Below are the change in volume per atom and distance to the site's neighbours of 9 aluminium-doped crystals. All values were calculated with PBEsol, using the unnamed plane-wave code.

```
crystal,crystal structure,defect,change in volume (%),mean distance to neighbours (Å)
NiPt3Si4,Pm,"Al-doped, cell of 32 atoms",0.25,2.5167
TiGe2,Fddd,"Al-doped, cell of 36 atoms",0.14,2.7639
SiGe5N8,Pm,"Al-doped, cell of 28 atoms",0.30,1.8566
NiSi,P2_13,"Al-doped, cell of 32 atoms",0.21,2.4560
Ti2Si3Ge,C222,"Al-doped, cell of 24 atoms",1.06,2.8481
InAgO2,R-3m,"Al-doped, cell of 28 atoms",-3.98,1.9521
NiCuO4,Imma,"Al-doped, cell of 24 atoms",-0.57,1.8963
MgZnO2,P3m1,"Al-doped, cell of 32 atoms",0.11,1.8079
CuPN2,I-42d,"Al-doped, cell of 32 atoms",1.85,1.8459
```

The distance to the site's neighbours does not follow the change in volume per atom in any evident way in this table.